### Crystals that contain antimony: volume per atom and formation energy

Below are 18 crystals that contain antimony. The columns give their volume per atom and formation energy. These values come from PBE calculations in VASP.

```
crystal,structure,volume per atom (Å³),formation energy (eV/atom)
TaSbSe5,Cmcm,47.7,-0.04
GeSnSb4Te8,P2/m,31.2,-0.02
GaSb2AsP2,P3m1,30.7,0.09
La4SbP3,Pm-3m,29.6,-1.44
AlIn3Sb2P2,Pmm2,29.5,-0.17
Ga5Sb4As,Imm2,28.7,-0.19
Ga3In2Sb2As3,Cm,28.5,-0.22
Ga5Sb2As2P,Cm,25.5,-0.25
Al4SbAs3,Pmm2,25.1,-0.39
Ga2InAu3Sb2,Pmm2,24.8,-0.06
Dy3CrPt2Sb3,I4_1md,24.0,-0.72
Sb4As2PNF2,Cm,23.7,-0.36
In2SbP3,P-6m2,22.0,0.14
KSbF6,P4_2/mcm,17.9,-2.57
NiSiSb,Pbca,17.2,-0.19
Pt6SbAs,P4/nmm,16.8,-0.11
B8Sb3As2P3,P3m1,14.7,0.12
Mn2SbAsO6,R3m,13.2,-1.40
```

The volume per atom does not follow the formation energy in any clear way here.